## Computed minimum direct gap and density for crystals of space group Pm

I calculated the minimum direct gap and density of 7 crystals of space group Pm with PBEsol in GPAW 26.7.0 and list the results in the table below. Unlike the other columns, the mean atomic mass requires no calculation and is derived from the formula alone.

| crystal | mean atomic mass (u) | minimum direct gap (eV) | density (g/cm³) |
|---|---|---|---|
| Si5Ge3 | 45 | 0.588 | 3.53 |
| Ge2SnN4 | 46 | 1.070 | 5.56 |
| HfGe5N8 | 47 | 1.604 | 5.87 |
| Si9Ge7 | 48 | 0.518 | 3.71 |
| GaAlAs2 | 62 | 0.914 | 4.45 |
| Zn3HgS4 | 66 | 1.110 | 5.28 |
| Al5Ga2InSb2As6 | 68 | 0.604 | 4.50 |

At the upper end of the minimum direct gap values lies HfGe5N8 with 1.604 eV. At the lower end lies Si9Ge7 with 0.518 eV. A higher density mostly goes along with a larger minimum direct gap in this set. Compare Ge2SnN4 and Zn3HgS4. The density of Ge2SnN4 is higher (5.56 g/cm³ against 5.28 g/cm³), but its minimum direct gap is smaller (1.070 eV against 1.110 eV), contrary to the tendency.